**Table: band gap, mean nearest-neighbour distance and surface energy of films with (11-20) faces**

You'll find 11 films with (11-20) faces listed below together with their band gap, mean nearest-neighbour distance and surface energy, each calculated with r2SCAN using VASP 6.6.1.

| crystal | crystal structure | film | band gap (eV) | mean nearest-neighbour distance (Å) | surface energy (J/m²) |
|---|---|---|---|---|---|
| NiSb(11-20) | NiAs type | 3.9 Å | 0.0 | 2.4793 | 0.779 |
| InBiTe2(11-20) | R-3m | 6.7 Å | 0.0 | 3.1044 | 0.405 |
| HfTaC2(11-20) | R-3m | 9.6 Å | 0.0 | 2.1650 | 3.724 |
| AgAu(11-20) | WC type | 8.6 Å | 0.0 | 2.7900 | 1.062 |
| Al2In(11-20) | CdI2 type | 7.5 Å | 0.0 | 2.8066 | 0.472 |
| CaSi2(11-20) | R-3m | 7.7 Å | 0.0 | 2.5215 | 0.987 |
| NaTaN2(11-20) | R-3m | 4.7 Å | 0.7 | 2.1259 | 2.289 |
| Na2PdC2(11-20) | P-3m1 | 4.5 Å | 1.5 | 1.8709 | 0.466 |
| Cd2TeSe(11-20) | P3m1 | 8.9 Å | 1.9 | 2.6606 | 0.241 |
| MgCdTe2(11-20) | P3m1 | 4.6 Å | 3.1 | 2.7405 | 0.272 |
| ZnSiO3(11-20) | R3m | 11.0 Å | 3.3 | 1.7476 | -0.054 |

HfTaC2(11-20) has the highest surface energy in the table, at 3.724 J/m², and ZnSiO3(11-20) the lowest, at -0.054 J/m². There is a general tendency for the surface energy to be lower where the band gap is larger. NaTaN2(11-20) goes against this: its band gap is larger than that of InBiTe2(11-20) (0.7 eV against 0.0 eV), yet its surface energy is higher (2.289 J/m² against 0.405 J/m²).